The table below lists the volume per atom, density of states near the Fermi level and density of 13 crystals that contain tungsten, as calculated with optB88-vdW in CP2K. The mean atomic mass is taken from the chemical formula and does not depend on the calculations.

| crystal | structure | volume per atom (Å³) | DOS within 0.2 eV of the Fermi level (states/eV per atom) | mean atomic mass (u) | density (g/cm³) |
|---|---|---|---|---|---|
| TiW3 | Ama2 | 16.302 | 0.9 | 149.85 | 15.26 |
| Ta2NbW3 | Cmm2 | 17.043 | 0.8 | 167.72 | 16.34 |
| TaW3 | Ama2 | 16.825 | 0.7 | 183.12 | 18.07 |
| Ir3W | P6_3/mmc | 14.730 | 0.6 | 190.12 | 21.43 |
| Ta2ReW3 | Cmm2 | 16.499 | 0.5 | 183.27 | 18.45 |
| PtWSe4 | P2/m | 22.852 | 0.5 | 115.80 | 8.41 |
| TaW2N3 | R32 | 10.488 | 0.5 | 98.44 | 15.59 |
| TaCr2WP4 | Amm2 | 13.996 | 0.4 | 74.08 | 8.79 |
| WSi | WC type | 15.197 | 0.3 | 105.96 | 11.58 |
| WSiC2 | P3m1 | 11.780 | 0.3 | 58.99 | 8.31 |
| W2O5 | Cmmm | 12.920 | 0.3 | 63.95 | 8.22 |
| TaWCN | P-6m2 | 10.786 | 0.2 | 97.70 | 15.04 |
| WC | WC type | 10.499 | 0.1 | 97.93 | 15.49 |

The highest density of states near the Fermi level in this set belongs to TiW3 (0.9 states/eV per atom), and the lowest density of states near the Fermi level belongs to WC (0.1 states/eV per atom). Comparing the columns shows that a higher density of states near the Fermi level mostly accompanies a higher mean atomic mass, even if the pattern has exceptions. The tendency does not hold for Ir3W and TiW3. Here the crystal with the higher mean atomic mass is Ir3W (190.12 u against 149.85 u), but the density of states near the Fermi level of Ir3W (0.6 states/eV per atom) is lower than that of TiW3 (0.9 states/eV per atom). For TaW2N3 and WC, the mean atomic mass is almost equal, at 98.44 u and 97.93 u, whereas the density of states near the Fermi level is clearly different, at 0.5 states/eV per atom and 0.1 states/eV per atom. The 3 crystals that contain carbon have a mean density of states near the Fermi level of 0.2 states/eV per atom, while the remaining crystals average 0.6 states/eV per atom.